Computed surface energy, mean nearest-neighbour distance and electron affinity across a set of films that contain copper

The table below lists the surface energy, mean nearest-neighbour distance and electron affinity of 6 films that contain copper, all calculated with r2SCAN in the unnamed plane-wave code.

| crystal | crystal structure | film | surface energy (J/m²) | mean nearest-neighbour distance (Å) | electron affinity (eV) |
|---|---|---|---|---|---|
| Cu2O(311) | Pn-3m | 3.8 Å | 0.94 | 1.889 | 4.3 |
| SrCu2O3(100) | Cmmm | 7.8 Å | 0.95 | 1.981 | 4.2 |
| InCuO2(11-20) | R-3m | 5.0 Å | 1.12 | 1.883 | 4.0 |
| ScInCu2O4(11-20) | P-3m1 | 4.9 Å | 1.19 | 1.875 | 3.6 |
| LiCuS(101) | P4_2/mmc | 12.7 Å | 0.31 | 2.326 | 2.3 |
| CuScO2(11-20) | R-3m | 9.6 Å | 1.19 | 1.872 | 1.7 |

In most cases, a higher surface energy goes together with a smaller mean nearest-neighbour distance. An exception is SrCu2O3(100): its surface energy (0.95 J/m²) is higher than that of Cu2O(311) (0.94 J/m²), yet its mean nearest-neighbour distance, 1.981 Å, is larger than that of Cu2O(311) (1.889 Å). Among these crystals, LiCuS(101) has the largest mean nearest-neighbour distance, 2.326 Å, and CuScO2(11-20) the smallest mean nearest-neighbour distance, 1.872 Å.